For 13 crystals that contain carbon, the mean nearest-neighbour distance and density were calculated with MEAM using LAMMPS and are given below.

```
crystal,structure,mean nearest-neighbour distance (Å),density (g/cm³)
Si5C3,Cm,1.9768,2.887
SiC,wurtzite,1.8854,3.217
Si2C,P3m1,1.9888,2.972
Si5C3,Pm,1.8216,2.902
Si2C,C2/m,1.8235,2.837
SiC,P3m1,1.8860,3.216
Si5C,I-4m2,2.1837,2.516
Si3C,R3m,2.0612,2.615
Si7C,Amm2,2.1766,2.446
Si5C,Imm2,2.1199,2.514
SiC,zinc blende,1.8877,3.214
Si7C,P3m1,2.2060,2.479
Si5C3,P-43m,2.0025,2.860
```

Crystals with a larger mean nearest-neighbour distance tend to have a lower density. Compared with Si2C (C2/m), Si2C (P3m1) has a larger mean nearest-neighbour distance, 1.9888 Å against 1.8235 Å, and nevertheless a higher density, 2.972 g/cm³ against 2.837 g/cm³. A further exception is SiC (P3m1): its mean nearest-neighbour distance is larger than that of Si5C3 (Pm) (1.8860 Å against 1.8216 Å), yet its density is higher (3.216 g/cm³ against 2.902 g/cm³).